## Table of bulk modulus and Debye temperature, crystals of space group Pmm2 that contain tin

Calculated values (PET-OMat-S, UPET 0.3.1) of the bulk modulus and Debye temperature are tabulated for 7 crystals of space group Pmm2 that contain tin.

```
crystal    bulk modulus (GPa)  elastic Debye temperature (K)
InNiCuSn                78.87                            207
CaLaSn5Pb               46.63                            179
NiCuAgSn               108.69                            209
Cu5PdSn2               109.42                            260
GeSnPbC                 50.93                            188
Ni6MoSn                193.20                            390
Cu5AgSn2                97.18                            244
```

The Debye temperature and the bulk modulus tend to increase together. An exception is Cu5AgSn2: its Debye temperature is higher than that of NiCuAgSn (244 K against 209 K), yet its bulk modulus is lower (97.18 GPa against 108.69 GPa). The Debye temperature of Ni6MoSn, 390 K, is the highest Debye temperature in the table. At the other end stands CaLaSn5Pb with 179 K.